Crystals that contain barium: Poisson's ratio, longitudinal speed of sound, density and band gap

Here we look at 13 crystals that contain barium. Their Poisson's ratio, longitudinal speed of sound, density and band gap were calculated with PBE, using CP2K, and are collected in the table.

\begin{tabular}{lrrrrr}
\hline
crystal & structure & Poisson's ratio & longitudinal speed of sound (km/s) & density (g/cm³) & band gap (eV) \\
\hline
BaSi2 & P4\_332 & 0.240 & 4.9 & 4.165 & 0.000 \\
BaTaO3 & cubic perovskite & 0.270 & 5.9 & 8.726 & 0.000 \\
BaVO3 & cubic perovskite & 0.220 & 6.8 & 6.212 & 0.000 \\
BaAl2 & cubic Laves & 0.203 & 4.6 & 4.063 & 0.000 \\
BaTiO3 & R3m & 0.298 & 5.1 & 5.737 & 2.581 \\
BaNbO3 & cubic perovskite & 0.268 & 6.7 & 6.484 & 0.000 \\
BaSrTiSnO6 & Pmm2 & 0.228 & 6.2 & 5.839 & 2.130 \\
BaSrHfTiO6 & F-43m & 0.238 & 6.7 & 6.705 & 2.351 \\
Ba4TiSn3O12 & Im-3m & 0.216 & 6.2 & 6.533 & 1.516 \\
BaZrSeO2 & P4/mmm & 0.248 & 5.6 & 5.564 & 1.593 \\
Ba6SnPbO2 & Fm-3m & 0.211 & 3.5 & 5.667 & 0.000 \\
BaLiH3 & cubic perovskite & 0.108 & 5.0 & 3.736 & 2.203 \\
BaMoO3 & cubic perovskite & 0.282 & 6.6 & 6.836 & 0.000 \\
\hline
\end{tabular}

On the whole, a higher density goes with a higher longitudinal speed of sound in this table. Check BaTaO3 and BaVO3 for yourself. BaTaO3 has the higher density (8.726 g/cm³, against 6.212 g/cm³ for BaVO3), yet its longitudinal speed of sound (5.9 km/s) is lower than that of BaVO3 (6.8 km/s). Looking down the longitudinal speed of sound column, the largest value belongs to BaVO3 (6.8 km/s) and the smallest to Ba6SnPbO2 (3.5 km/s). When one element is replaced by the one below it in the periodic table, the longitudinal speed of sound goes down each time (BaVO3 6.8 km/s, BaNbO3 6.7 km/s, BaTaO3 5.9 km/s).